### Crystals of space group P4/mmm: effective electron mass and minimum optical phonon frequency

The effective electron mass and minimum optical phonon frequency of 6 crystals of space group P4/mmm were computed at the PBE level with Quantum ESPRESSO. The table below collects the results.

```
crystal    electron mass (mₑ)  min. optical phonon at Γ (cm⁻¹)
BaHfAl2O6               0.554                          -215.18
Sr2ZrPbO6               0.304                          -174.05
BaSrTeO                 0.322                          -158.05
BaCaHf2O6               0.495                          -138.56
CsRbF2                  0.460                            50.14
BaSrF4                  0.542                           101.43
```

In these results, minimum optical phonon frequency and effective electron mass did not appear to be related in any clear way. BaHfAl2O6 had the largest effective electron mass in the table (0.554 mₑ), and Sr2ZrPbO6 had the smallest effective electron mass (0.304 mₑ). The mean effective electron mass was 0.389 mₑ for the 3 crystals that contain strontium, and 0.503 mₑ for the rest. In the phonon table, negative frequencies were used to denote imaginary frequencies. An imaginary frequency indicated that the structure was not stable in the form that was calculated.